Below are the Fermi velocity, mean nearest-neighbour distance and lattice parameter c of 13 crystals of the NiAs type. All values come from rev-vdW-DF2 calculations run in VASP.

```
crystal	mean Fermi velocity (×10⁵ m/s)	mean nearest-neighbour distance (Å)	c (Å)
SnTe	5.981	3.21	7.886
SnSe	6.081	3.03	7.534
GaTe	8.845	2.96	7.137
ScTe	2.906	2.93	6.947
SnS	5.538	2.93	7.300
GaSe	8.088	2.77	6.751
ScSe	3.198	2.74	6.626
AsS	8.617	2.70	7.218
AlCu	7.725	2.59	8.121
NiSe	4.053	2.49	5.197
MoP	5.780	2.46	6.431
BS	10.464	2.22	5.429
MoN	6.808	2.17	5.675
```

For mean nearest-neighbour distance, the range runs from 2.17 Å for MoN up to 3.21 Å for SnTe. With some exceptions, the crystals whose lattice parameter c is larger also show a larger mean nearest-neighbour distance. For AlCu and GaTe, things go the other way: AlCu leads in lattice parameter c with 8.121 Å against 7.137 Å, but its mean nearest-neighbour distance is smaller, at 2.59 Å compared with 2.96 Å. For SnS 2.93 Å, SnSe 3.03 Å, SnTe 3.21 Å, the mean nearest-neighbour distance increases steadily as one element moves down its group.